Calculations with r2SCAN in VASP gave the mean nearest-neighbour distance and minimum direct gap of 14 sheets that contain indium, which are listed in the table.

<table>
<tr><th>crystal</th><th>mean nearest-neighbour distance (Å)</th><th>minimum direct gap (eV)</th></tr>
<tr><td>InCl</td><td>2.79</td><td>3.3</td></tr>
<tr><td>GaIn2Bi3S9</td><td>2.57</td><td>2.0</td></tr>
<tr><td>Ga3In3Te2Se4</td><td>2.55</td><td>1.7</td></tr>
<tr><td>InSnBiTe4</td><td>3.05</td><td>0.8</td></tr>
<tr><td>InBr</td><td>2.96</td><td>2.9</td></tr>
<tr><td>InSbTe3</td><td>2.97</td><td>1.2</td></tr>
<tr><td>InGe2SbS5</td><td>2.65</td><td>1.0</td></tr>
<tr><td>InBr3</td><td>2.70</td><td>3.6</td></tr>
<tr><td>GaIn2Sb3S9</td><td>2.55</td><td>1.5</td></tr>
<tr><td>InSnSbTe4</td><td>3.03</td><td>0.8</td></tr>
<tr><td>In2IBr</td><td>3.05</td><td>2.3</td></tr>
<tr><td>GaIn5Te6</td><td>2.75</td><td>1.8</td></tr>
<tr><td>InI</td><td>3.18</td><td>2.6</td></tr>
<tr><td>In2Ge2S5</td><td>2.61</td><td>1.2</td></tr>
</table>

In this set, the mean nearest-neighbour distance did not follow the minimum direct gap in any clear way. The 3 crystals that contain bromine had a mean minimum direct gap of 2.9 eV. The others had a mean of 1.6 eV.